We calculated the mean nearest-neighbour distance and surface energy of 14 films with (10-10) faces with MACE-MPA-0, using MACE 0.3.16, and collect the results here.

| crystal | crystal structure | film | mean nearest-neighbour distance (Å) | surface energy (J/m²) |
|---|---|---|---|---|
| Y(10-10) | hcp | 9.3 Å | 3.46 | 0.074 |
| MgAl(10-10) | R-3m | 5.3 Å | 2.85 | 0.709 |
| HgTe(10-10) | wurtzite | 4.0 Å | 2.81 | 0.078 |
| Al2Si(10-10) | CdI2 type | 22.2 Å | 2.68 | 0.747 |
| InAs(10-10) | wurtzite | 11.3 Å | 2.65 | 0.439 |
| Cu(10-10) | P6_3/mmc | 6.7 Å | 2.53 | 1.294 |
| Co2Pd(10-10) | CdI2 type | 9.1 Å | 2.44 | 1.853 |
| Ni6Ge2P(10-10) | P-62m | 21.2 Å | 2.30 | 1.582 |
| Ti2O(10-10) | CdI2 type | 7.7 Å | 2.09 | 2.074 |
| HfTa2C3(10-10) | P-3m1 | 5.5 Å | 2.05 | 3.391 |
| Ti2NbN3(10-10) | P-3m1 | 7.8 Å | 2.02 | 2.442 |
| VAlC2(10-10) | P6_3mc | 8.6 Å | 1.94 | 1.678 |
| BP(10-10) | wurtzite | 11.1 Å | 1.92 | 1.454 |
| AlN(10-10) | wurtzite | 10.8 Å | 1.86 | 2.012 |

- The mean nearest-neighbour distance and the surface energy tend to move in opposite directions, so a larger mean nearest-neighbour distance usually comes with a lower surface energy.
- One exception is Ti2O(10-10), with a mean nearest-neighbour distance of 2.09 Å and a surface energy of 2.074 J/m², compared with BP(10-10), with a mean nearest-neighbour distance of 1.92 Å and a surface energy of 1.454 J/m². Its mean nearest-neighbour distance is larger, but its surface energy is higher.
- A second exception is HfTa2C3(10-10) against AlN(10-10): HfTa2C3(10-10) has the larger mean nearest-neighbour distance (2.05 Å against 1.86 Å), yet its surface energy of 3.391 J/m² is higher than the 2.012 J/m² of AlN(10-10).
- The surface energy is highest for HfTa2C3(10-10), with 3.391 J/m², and lowest for Y(10-10), with 0.074 J/m².